### Change in volume per atom and substitution energy of zinc-doped crystals

Each row gives the change in volume per atom and substitution energy of one of 12 zinc-doped crystals, as calculated with PET-OMat-S in UPET 0.3.1.

| crystal | crystal structure | defect | change in volume (%) | substitution energy (eV) |
|---|---|---|---|---|
| Ga4BiSb3 | P-4m2 | Zn-doped, cell of 32 atoms | −0.5 | 0.153 |
| SrTiO3 | cubic perovskite | Zn-doped, cell of 40 atoms | 0.9 | 8.353 |
| InCuSe2 | I-42d | Zn-doped, cell of 32 atoms | −1.8 | −0.088 |
| MgCd5Te6 | P3m1 | Zn-doped, cell of 36 atoms | −1.2 | 0.022 |
| Au | I4/mmm | Zn-doped, +1.6% biaxial strain in the (001) plane, cell of 27 atoms | −0.5 | −0.651 |
| Co3PdSi3Ge | R3 | Zn-doped, cell of 32 atoms | −0.5 | −0.400 |
| Al2CoAg | P4/mmm | Zn-doped, cell of 32 atoms | 0.0 | 0.449 |
| AlB2 | P6/mmm | Zn-doped, cell of 54 atoms | 0.3 | 0.878 |
| ScAlO3 | R32 | Zn-doped, cell of 40 atoms | 1.8 | 4.850 |
| CdSiO3 | R32 | Zn-doped, cell of 40 atoms | −1.0 | −1.163 |
| AlBN2 | P3m1 | Zn-doped, cell of 36 atoms | 1.0 | 3.774 |
| AlGa4As5 | R3m | Zn-doped, cell of 30 atoms | −0.3 | 0.486 |

Substitution energy ranges from −1.163 eV for Zn-doped CdSiO3 to 8.353 eV for Zn-doped SrTiO3. Crystals with a higher substitution energy mostly have a larger change in volume per atom as well. An exception: Zn-doped MgCd5Te6, with substitution energy 0.022 eV, has a change in volume per atom of −1.2 %, while Zn-doped Au, with substitution energy −0.651 eV, has −0.5 %. So Zn-doped MgCd5Te6 has the higher substitution energy, but its change in volume per atom is smaller. One more exception: for Zn-doped InCuSe2 the substitution energy is higher than for Zn-doped CdSiO3, −0.088 eV compared with −1.163 eV, but the change in volume per atom is smaller, −1.8 % compared with −1.0 %. Mean substitution energy: 4.013 eV for the 3 crystals that contain oxygen, 0.514 eV for the rest. The energies are for neutral defects, with the pure elements as the source and sink of atoms.